**Results: minimum direct gap, mean nearest-neighbour distance and formation energy for crystals of two elements**

For 11 crystals of two elements I calculated the minimum direct gap, mean nearest-neighbour distance and formation energy with PBE+D3(BJ), using VASP. The results are in the table.

| crystal | minimum direct gap (eV) | mean nearest-neighbour distance (Å) | formation energy (eV/atom) |
|---|---|---|---|
| SiO2 (I4_1/amd) | 6.72 | 1.768 | -2.674 |
| BaCl2 (fluorite) | 5.58 | 3.173 | -2.716 |
| H2O (P4_2nm) | 5.55 | 0.991 | -1.043 |
| ZrCl4 (P2/c) | 3.61 | 2.395 | -1.918 |
| PbO (P4/nmm) | 2.15 | 2.342 | -1.153 |
| SnO (Pmn2_1) | 1.88 | 2.153 | -1.282 |
| Ge3N4 (I-43d) | 1.58 | 1.871 | -0.039 |
| CuCl (I4_1/amd) | 1.45 | 2.134 | -0.384 |
| Sc2Te3 (R-3m) | 0.95 | 2.859 | -1.179 |
| Mg3As2 (Pn-3m) | 0.88 | 2.651 | -0.430 |
| RuS2 (Pa-3) | 0.84 | 2.241 | -0.762 |

Ge3N4 has the highest formation energy in the table, -0.039 eV/atom, and BaCl2 has the lowest formation energy, -2.716 eV/atom. As a rule in this table, a larger minimum direct gap goes together with a lower formation energy. One pair that does not fit is H2O (minimum direct gap 5.55 eV, formation energy -1.043 eV/atom) and SnO (minimum direct gap 1.88 eV, formation energy -1.282 eV/atom). The minimum direct gap of H2O is larger, and still its formation energy is higher. The minimum direct gap is almost equal for BaCl2 and H2O, 5.58 eV against 5.55 eV, yet the formation energy differs clearly, -2.716 eV/atom against -1.043 eV/atom.